### Computed outward shift of the neighbours, defect formation energy and maximum shift of a host atom of selected point defects in crystals that contain indium

Below are the outward shift of the neighbours, defect formation energy and maximum shift of a host atom of 10 point defects in crystals that contain indium. They were calculated, not measured. The method was PET-OMAD-S, and the program was UPET.

```
crystal      crystal structure                                                                                     defect  mean outward shift of neighbours (Å)  defect formation energy (eV)  max. shift of a host atom (Å)
Ga4In3Sb6As                 Cm                                          Ga-on-In antisite (site 3 of 3), cell of 28 atoms                                  -0.1                         -0.14                            0.1
GaIn2Sb3                  P3m1  Ga-on-In antisite (site 2 of 2), +2% biaxial strain in the (0001) plane, cell of 24 atoms                                  -0.1                          0.01                            0.1
In2AsN                     R3m                                                        In-on-As antisite, cell of 28 atoms                                  -0.3                          0.17                            0.8
RbIn6Au4                 P-6m2                                         Au-on-In antisite (11-fold site), cell of 33 atoms                                   0.0                          0.39                            0.1
In3Au2Sn                   R3m                                                 In vacancy (site 3 of 3), cell of 23 atoms                                   0.1                          0.83                            0.1
In6SbAs2P3               P-4m2                                          As-on-In antisite (site 1 of 3), cell of 24 atoms                                  -0.1                          1.67                            0.1
GaIn2As3                  Imm2                 As-on-Ga antisite, −1% biaxial strain in the (001) plane, cell of 30 atoms                                   0.1                          1.68                            0.2
In2SbAs                  P-4m2                                                               As vacancy, cell of 31 atoms                                  -0.4                          2.16                            0.6
In4As3P                   Cmm2                                                                P vacancy, cell of 31 atoms                                  -0.2                          2.18                            0.4
In3AsP2                   P3m1                                                 In vacancy (site 4 of 6), cell of 35 atoms                                  -0.2                          3.92                            0.5
```

The mean maximum shift of a host atom is 0.4 Å for the 7 crystals that contain arsenic. For the rest it is 0.1 Å. Crystals with a larger outward shift of the neighbours mostly have a smaller maximum shift of a host atom. The As-on-Ga antisite in GaIn2As3 does not fit this pattern when set beside the Ga-on-In antisite in Ga4In3Sb6As. Its outward shift of the neighbours is larger, 0.1 Å against -0.1 Å. Its maximum shift of a host atom is larger, 0.2 Å against 0.1 Å.

Each defect is neutral. Its energy counts exchanged atoms against the pure elements.